This page collects the calculated formation energy and density of 13 crystals that contain silicon, obtained with PBEsol in GPAW.

| crystal | structure | formation energy (eV/atom) | density (g/cm³) |
|---|---|---|---|
| Pt3SiGe | Cmcm | -0.579 | 14.7 |
| Ti4PdPt3Si4 | P-43m | -0.898 | 8.3 |
| TaV2SiC2 | P3m1 | -0.559 | 8.3 |
| Lu2Al2SiGe | Imm2 | -0.492 | 7.3 |
| Co2PtRuSi8 | P4/mmm | -0.497 | 6.3 |
| HfTi3Si4 | Pm | -0.844 | 6.0 |
| Co2NiRuSi8 | P4/mmm | -0.484 | 5.2 |
| SiGe4Sn | I-4m2 | 0.049 | 5.0 |
| Si3Ge13 | Cm | 0.025 | 4.8 |
| ZnSi2GeN4 | I-4 | -0.493 | 4.6 |
| Na2Zn2SiSe | P4mm | -0.334 | 3.9 |
| Si7Ge5 | P3m1 | 0.031 | 3.7 |
| Si7Sn | C2/m | 0.068 | 3.0 |

In most cases, a crystal with a higher formation energy has a lower density. One exception is SiGe4Sn compared with Na2Zn2SiSe: a higher formation energy (0.049 eV/atom against -0.334 eV/atom), but a higher density (5.0 g/cm³ against 3.9 g/cm³). Pt3SiGe tops the table in density with 14.7 g/cm³, while Si7Sn is at the bottom with 3.0 g/cm³. Crystals that contain platinum (3 in the table) average 9.8 g/cm³ in density, the rest 5.2 g/cm³. Calculations of this kind do not show whether all of these crystals can be made, and some exist only on paper.